# Calculated defect formation energy and outward shift of the neighbours for point defects in crystals that contain scandium

For 14 point defects in crystals that contain scandium, the defect formation energy and outward shift of the neighbours were calculated with MACE-MPA-0, using MACE, and are listed in the table.

```
crystal,crystal structure,defect,defect formation energy (eV),mean outward shift of neighbours (Å)
Y2ScAlN4,P2/m,"N vacancy (next to 1 Al, 2 Sc and 3 Y), cell of 31 atoms",2.896,0.089
Mg2Sc,P6_3/mmc,"Mg vacancy, cell of 23 atoms",1.141,-0.009
LuScTa2O8,P2,"Lu-on-Ta antisite (site 1 of 2), cell of 24 atoms",3.167,0.153
ScInN2,P3m1,"Sc vacancy (site 2 of 3), cell of 35 atoms",5.992,0.156
Sc3AlGaN5,Cm,"Sc vacancy (site 2 of 3), cell of 29 atoms",7.074,0.131
ScTe,P6_3/mmc,"Te vacancy (site 2 of 2), cell of 31 atoms",2.930,-0.418
ScAgO2,P6_3/mmc,"Ag-on-Sc antisite, cell of 32 atoms",9.271,0.102
ScAlN2,P4/mmm,"Al vacancy, cell of 31 atoms",4.979,0.213
Sc3InN4,I4/mmm,"In vacancy, cell of 31 atoms",3.489,0.064
ScInSi2O7,C2,"O vacancy (site 2 of 4), cell of 32 atoms",5.230,0.219
Sc3Ga8Au3,Immm,"Sc vacancy (18-fold site), cell of 27 atoms",2.173,-0.017
ScCoTe,P-43m,"Te-on-Sc antisite (10-fold site), cell of 24 atoms",-1.927,-0.025
Sc2Al3InN6,Amm2,"Sc vacancy (site 1 of 2), cell of 23 atoms",7.332,0.104
Sc3GaInN5,Cm,"N vacancy (next to 1 Ga and 5 Sc), cell of 29 atoms",3.046,0.083
```

The defect formation energy is highest for the Ag-on-Sc antisite in ScAgO2 and lowest for the Te-on-Sc antisite in ScCoTe, with values of 9.271 eV and −1.927 eV. On the whole, the defect formation energy and the outward shift of the neighbours rise together: a higher defect formation energy mostly goes with a larger outward shift of the neighbours. Compare the Ag-on-Sc antisite in ScAgO2 with the Al vacancy in ScAlN2: the defect formation energy is 9.271 eV for the Ag-on-Sc antisite in ScAgO2 and 4.979 eV for the Al vacancy in ScAlN2, so the Ag-on-Sc antisite in ScAgO2 has the higher defect formation energy. Its outward shift of the neighbours, however, is smaller, 0.102 Å against 0.213 Å. The Te vacancy in ScTe and the Mg vacancy in Mg2Sc also run against the tendency: the Te vacancy in ScTe has the higher defect formation energy (2.930 eV against 1.141 eV), yet its outward shift of the neighbours is smaller (−0.418 Å against −0.009 Å). The defect formation energy of the N vacancy in Y2ScAlN4, 2.896 eV, is close to the 2.930 eV of the Te vacancy in ScTe. Their values of the outward shift of the neighbours are well apart, 0.089 Å and −0.418 Å. The defects here carry no charge, and the energies assume exchange of atoms with the pure elements.